The 10 point defects in crystals that contain germanium in the table below are compared by their distance to the site's neighbours, change in volume per atom and density of states near the Fermi level, which were computed with GPAW at the PBEsol level.

\begin{tabular}{lrrrrr}
\hline
crystal & crystal structure & defect & mean distance to neighbours (Å) & change in volume (\%) & DOS within 0.4 eV of the Fermi level (states/eV per atom) \\
\hline
Ge & Ia-3 & As-doped, cell of 32 atoms & 2.53 & 0.4 & 0.3 \\
Si2Ge3C & P3m1 & Sb-doped, cell of 24 atoms & 2.56 & 3.0 & 0.2 \\
GePb & P3m1 & Bi-doped, cell of 24 atoms & 3.56 & -0.3 & 0.4 \\
SiGe7 & R3 & 14.3\% Sb & 2.70 & 4.9 & 0.3 \\
MoGe2 & Pnma & 12.5\% Si & 2.75 & -1.1 & 0.1 \\
NaAlGe & P4/nmm & 12.5\% Hf & 3.24 & -0.6 & 0.3 \\
Si2GeSn & P3m1 & Bi-doped, cell of 36 atoms & 2.68 & 0.8 & 0.2 \\
Si2GeC & Pmm2 & 12.5\% P & 2.32 & -0.8 & 0.2 \\
Si3Ge2C & P3m1 & 25\% P & 2.28 & -3.8 & 0.3 \\
Si5Ge2Sn & P3m1 & Sb-doped, cell of 32 atoms & 2.60 & 1.6 & 0.2 \\
\hline
\end{tabular}

Of all the crystals in the table, SiGe7 with 14.3% Sb has the largest change in volume per atom at 4.9 %, while Si3Ge2C with 25% P has the smallest change in volume per atom at -3.8 %. Comparing the distance to the site's neighbours with the change in volume per atom, no clear relation between the two can be seen for these crystals. In terms of distance to the site's neighbours, SiGe7 with 14.3% Sb and Bi-doped Si2GeSn are almost the same (2.70 Å against 2.68 Å), whereas their change in volume per atom is clearly different (4.9 % against 0.8 %).